For 9 films that contain nitrogen, the table gives the electron affinity, ionisation energy and minimum direct gap as calculated with LDA. The calculations were run in CP2K. The structures used here come from an earlier relaxation with PBE, not with the method used for these values.

```
crystal         crystal structure    film  electron affinity (eV)  ionisation energy (eV)  minimum direct gap (eV)
Ge3N4(0001)                P6_3/m   4.7 Å                     6.1                    6.37                     0.28
CdGeN2(11-20)                 R3m   8.4 Å                     5.3                    5.55                     0.34
Y3In2N5(11-20)               R-3m   6.9 Å                     3.5                    3.98                     0.48
Sc2AlN3(110)               I4/mmm   6.6 Å                     3.2                    3.99                     0.74
YN(110)                 rock salt   3.5 Å                     2.2                    3.10                     0.90
YScAlN3(11-20)               P3m1   9.6 Å                     2.5                    3.50                     1.34
AlN(11-20)               P6_3/mmc   5.0 Å                     3.3                    5.32                     2.06
MgGeN2(010)                Pna2_1  16.6 Å                     3.7                    5.79                     2.14
AlBN2(11-20)                 P3m1   8.6 Å                     2.6                    5.37                     2.78
```

Looking down the columns, the crystals with the larger electron affinity usually also have the higher ionisation energy. Compare Y3In2N5(11-20) and AlBN2(11-20): the electron affinity is larger for Y3In2N5(11-20) (3.5 eV, against 2.6 eV), but the ionisation energy is lower (3.98 eV, against 5.37 eV).